Crystals that contain oxygen compared by effective hole mass and minimum optical phonon frequency

The 8 crystals that contain oxygen in the table below are compared by their effective hole mass and minimum optical phonon frequency. Every entry is a calculated value, obtained with PBEsol as implemented in the unnamed code.

| crystal | hole mass (mₑ) | min. optical phonon at Γ (cm⁻¹) |
|---|---|---|
| BaHf2SnO6 (P4/mmm) | 0.519 | −148.6 |
| Ta2O5 (C2/c) | 3.875 | 82.3 |
| Ti2GeSnO6 (P4/mmm) | 0.363 | −219.8 |
| CdRh2O4 (spinel) | 2.416 | 118.0 |
| LuTaO4 (Cmc2_1) | 1.867 | 62.2 |
| Rb2PbO2 (P2_12_12_1) | 2.890 | 25.7 |
| MgZnO2 (P-3m1) | 1.250 | 80.5 |
| LuScAl2O6 (P2_1/c) | 1.051 | −113.5 |

The spread in minimum optical phonon frequency is bounded by Ti2GeSnO6, at −219.8 cm⁻¹, and CdRh2O4, at 118.0 cm⁻¹. Broadly speaking, minimum optical phonon frequency and effective hole mass increase together in this table. One departure from the rule concerns MgZnO2 and Rb2PbO2. Although MgZnO2 has the higher minimum optical phonon frequency (80.5 cm⁻¹, compared with 25.7 cm⁻¹), its effective hole mass of 1.250 mₑ is smaller than the 2.890 mₑ of Rb2PbO2. Where the table lists a negative phonon frequency, the value is in fact imaginary. The structure in this form is therefore not stable.